What follows is a table of 21 crystals with the diamond structure with their volume per atom and density, each value calculated with PBE in the unnamed code.

```
crystal  volume per atom (Å³)  density (g/cm³)
H                         3.4             0.49
F                        14.5             2.18
Mn                       15.2             6.01
Cr                       16.5             5.22
Re                       22.6            13.70
S                        24.3             2.19
Pd                       24.5             7.21
W                        24.8            12.33
Al                       27.7             1.62
Au                       29.2            11.19
Ag                       30.1             5.95
Se                       31.8             4.13
Cl                       33.9             1.74
Sn                       36.9             5.35
Cd                       37.3             5.01
La                       37.4             6.17
Gd                       42.7             6.12
Pb                       43.9             7.83
Tl                       45.1             7.53
Bi                       48.4             7.17
Ba                       56.5             4.04
```

In this set of crystals, knowing the density tells you little about the volume per atom. Density is the mean atomic mass divided by the volume per atom. With the mass in u and the volume in Å³, multiplying by 1.6605 gives the density in g/cm³. Mn and Gd have nearly the same density, 6.01 g/cm³ and 6.12 g/cm³, yet their volumes per atom differ clearly, at 15.2 Å³ and 42.7 Å³.